## Computed density and mean nearest-neighbour distance of crystals of space group P4/mmm that contain selenium

PET-OMat-S calculations in UPET gave the density and mean nearest-neighbour distance listed here for 9 crystals of space group P4/mmm that contain selenium. Mean atomic masses were taken from the formulas and were not a result of the calculations.

| crystal | density (g/cm³) | mean nearest-neighbour distance (Å) | mean atomic mass (u) |
|---|---|---|---|
| GePbSe2 | 6.77 | 2.992 | 109.44 |
| Ba2SeS | 4.50 | 3.288 | 96.42 |
| HfVSe4 | 6.90 | 2.754 | 90.89 |
| MgPbSeS | 5.78 | 2.886 | 85.63 |
| Mg3CdTe3Se | 5.16 | 2.961 | 80.89 |
| K3BaSe2I | 2.89 | 3.379 | 77.07 |
| K3BaSe2Br | 2.81 | 3.289 | 70.35 |
| K3BaSe2Cl | 2.64 | 3.233 | 64.00 |
| Mg2TeSe | 4.43 | 2.871 | 63.80 |

The mean nearest-neighbour distance ranged from 2.754 Å for HfVSe4 to 3.379 Å for K3BaSe2I. On the whole, a higher density went with a smaller mean nearest-neighbour distance in this table. GePbSe2 and Mg2TeSe did not fit the tendency. GePbSe2 had the higher density, 6.77 g/cm³ against 4.43 g/cm³, and still the larger mean nearest-neighbour distance, 2.992 Å against 2.871 Å. With one element moving down its group, as in K3BaSe2Cl 3.233 Å, K3BaSe2Br 3.289 Å, K3BaSe2I 3.379 Å, the mean nearest-neighbour distance rose every time.